Calculated minimum direct gap, mean nearest-neighbour distance and formation energy of crystals that contain tin

Each row of the table is one of 9 crystals that contain tin. The columns give the minimum direct gap, mean nearest-neighbour distance and formation energy. These are results of vdW-DF-cx calculations in SIESTA.

| crystal | minimum direct gap (eV) | mean nearest-neighbour distance (Å) | formation energy (eV/atom) |
|---|---|---|---|
| SiSn3O8 (R-3) | 0.8 | 1.9260 | −1.8099 |
| KLaSn2O6 (P4/mmm) | 1.3 | 2.2100 | −2.3562 |
| Si2GeSn (P-4m2) | 0.2 | 2.4955 | 0.1211 |
| Li2ZnSnS4 (I-4) | 2.1 | 2.3765 | −1.0759 |
| MgZn2Sn3O6 (P3m1) | 0.7 | 2.0968 | −1.4722 |
| CaSnF6 (Fm-3m) | 5.1 | 2.0390 | −3.0459 |
| GeSnS2 (Cmc2_1) | 0.7 | 2.5296 | −0.5936 |
| TaSn2BiO6 (R-3) | 2.1 | 2.1278 | −1.9725 |
| SnBiSbTe4 (R3m) | 0.3 | 3.1057 | −0.2317 |

No crystal in the table has a minimum direct gap above that of CaSnF6, which is 5.1 eV. No crystal has one below that of Si2GeSn, which is 0.2 eV. As a rule, a larger minimum direct gap goes with a lower formation energy in this table. An exception is Li2ZnSnS4. Its minimum direct gap of 2.1 eV is larger than the 0.8 eV of SiSn3O8. Its formation energy of −1.0759 eV/atom is higher than the −1.8099 eV/atom of SiSn3O8.